Results on density of states near the Fermi level, distance to the site's neighbours and change in volume per atom for point defects in crystals that contain zirconium

Below are the density of states near the Fermi level, distance to the site's neighbours and change in volume per atom of 7 point defects in crystals that contain zirconium. All values come from HISS calculations run in the unnamed plane-wave code.

| crystal | crystal structure | defect | DOS within 0.4 eV of the Fermi level (states/eV per atom) | mean distance to neighbours (Å) | change in volume (%) |
|---|---|---|---|---|---|
| YZrN2 | R-3m | Ti-doped, cell of 28 atoms | 0.2 | 2.239 | −1.41 |
| ZrHf2C2 | R-3m | Nb-doped, cell of 35 atoms | 0.4 | 2.318 | −1.11 |
| Zr5Te4 | I4/m | Se-doped, cell of 27 atoms | 0.5 | 2.802 | −1.00 |
| Zr5Ge3 | P6_3/mcm | Ta-doped, cell of 32 atoms | 0.4 | 3.210 | −0.92 |
| Zr5Si3 | P6_3/mcm | Ga-doped, cell of 32 atoms | 0.4 | 2.940 | 0.50 |
| Sc9ZrIn2 | P4/mmm | Y-doped, cell of 24 atoms | 0.9 | 3.286 | 1.25 |
| Zr3InN2 | P6_3/mmc | S-doped, cell of 36 atoms | 0.3 | 2.465 | 2.19 |

The highest density of states near the Fermi level in the table belongs to Y-doped Sc9ZrIn2, at 0.9 states/eV per atom, and the lowest to Ti-doped YZrN2, at 0.2 states/eV per atom. As a rule, a larger distance to the site's neighbours goes along with a higher density of states near the Fermi level in this table. The trend does not hold for Ta-doped Zr5Ge3 and Se-doped Zr5Te4. Although Ta-doped Zr5Ge3 has the larger distance to the site's neighbours (3.210 Å against 2.802 Å), its density of states near the Fermi level is lower: 0.4 states/eV per atom against 0.5 states/eV per atom.